Below are substitution energy and distance to the site's neighbours for 6 phosphorus-doped crystals that contain germanium. All numbers come from our own PBEsol calculations in VASP.

```
crystal,crystal structure,defect,substitution energy (eV),mean distance to neighbours (Å)
Si4GeC3,Amm2,"P-doped, cell of 32 atoms",-1.50,2.1748
Si4Ge2SnC3,P3m1,"P-doped, cell of 30 atoms",0.55,2.2233
Si9Ge,R3m,"P-doped, cell of 40 atoms",0.13,2.3456
Si6Ge5Sn,P3m1,"P-doped, cell of 36 atoms",-0.10,2.4767
RuGe,P2_13,"P-doped, cell of 32 atoms",-0.35,2.7640
Mg8SiGe3,Pm-3m,"P-doped, cell of 24 atoms",-0.45,2.7666
```

We find no clear link between the distance to the site's neighbours and the substitution energy for these crystals.